Calculated c-axis thermal expansion coefficient at 300 K, Debye temperature and heat capacity at 300 K for crystals of two elements

For 17 crystals of two elements, the c-axis thermal expansion coefficient at 300 K, Debye temperature and heat capacity at 300 K given here were computed with PET-OMAD-S, using UPET.

```
crystal	structure	c-axis thermal expansion coefficient at 300 K (×10⁻⁶/K)	elastic Debye temperature (K)	isobaric heat capacity at 300 K (J/(K·mol of atoms))
SiC	P-6m2	4.56	988.93	14.46
V2C	CdI2 type	2.58	587.29	18.22
Al5W	P6_322	7.87	549.95	22.47
ZrO2	P4_2/nmc	13.82	539.90	19.43
Si7Ge	P3m1	-4.44	508.39	20.54
CaSi2	R-3m	15.57	502.21	22.25
BeF2	P3_121	28.58	448.66	17.09
AlCl3	R-3c	13.01	422.16	23.05
Al3Ni	P-6m2	11.81	411.66	23.66
AlRh	NiAs type	5.43	397.59	22.93
NiIr3	P-6m2	10.51	389.68	24.13
Al2Cu	I4/mcm	20.01	384.66	23.81
YZn5	P6/mmm	10.44	347.40	24.67
Ag2F	CdI2 type	9.49	233.11	24.92
YAu2	I4/mmm	12.41	222.87	25.06
Hg2Pd	P4/mmm	-0.30	170.68	24.92
K3Sb	P6_3/mmc	55.70	157.54	26.10
```

The highest heat capacity at 300 K in the set belongs to K3Sb (26.10 J/(K·mol of atoms)), and the lowest belongs to SiC (14.46 J/(K·mol of atoms)). Crystals with a higher heat capacity at 300 K tend to have a lower Debye temperature, though the trend is not strict. Among the crystals that break the pattern are Al5W and BeF2, where a higher heat capacity at 300 K for Al5W (22.47 J/(K·mol of atoms) against 17.09 J/(K·mol of atoms)) goes with a higher Debye temperature (549.95 K against 448.66 K). Taking only the 3 crystals that contain silicon, the heat capacity at 300 K averages 19.08 J/(K·mol of atoms), whereas the others average 22.89 J/(K·mol of atoms).